Calculated band gaps of crystals of space group R-3

For 10 crystals of space group R-3, the band gaps were computed with SCAN. The program used was GPAW 26.7.0. The table summarises the results. It should be mentioned that the crystal structures were taken from an earlier relaxation with PBEsol. The mean atomic mass given in the table is not a result of the calculations. It follows directly from the chemical formula.

| crystal | mean atomic mass (u) | band gap (eV) |
|---|---|---|
| Ba2TaBiO6 | 76.06 | 2.766 |
| Ge | 72.63 | 0.000 |
| Zr3CN | 59.94 | 0.000 |
| NaBiF6 | 43.24 | 3.806 |
| MnGeO3 | 35.11 | 1.644 |
| TiGeO3 | 33.70 | 1.371 |
| LiNbO3 | 29.57 | 4.477 |
| SrCaC2O6 | 24.77 | 5.679 |
| Li8PbO6 | 23.91 | 3.000 |
| Li8SnO6 | 18.01 | 4.732 |

- The table suggests an inverse connection between band gap and mean atomic mass. Crystals with a larger band gap usually show a lower mean atomic mass.
- The tendency does not hold for every pair. Compare Ba2TaBiO6 and Zr3CN: Ba2TaBiO6 has the larger band gap (2.766 eV against 0.000 eV), while its mean atomic mass is higher (76.06 u against 59.94 u).
- One more exception can be observed. Here NaBiF6 shows a larger band gap than TiGeO3, with 3.806 eV against 1.371 eV, while the mean atomic mass of NaBiF6 (43.24 u) is higher than that of TiGeO3 (33.70 u).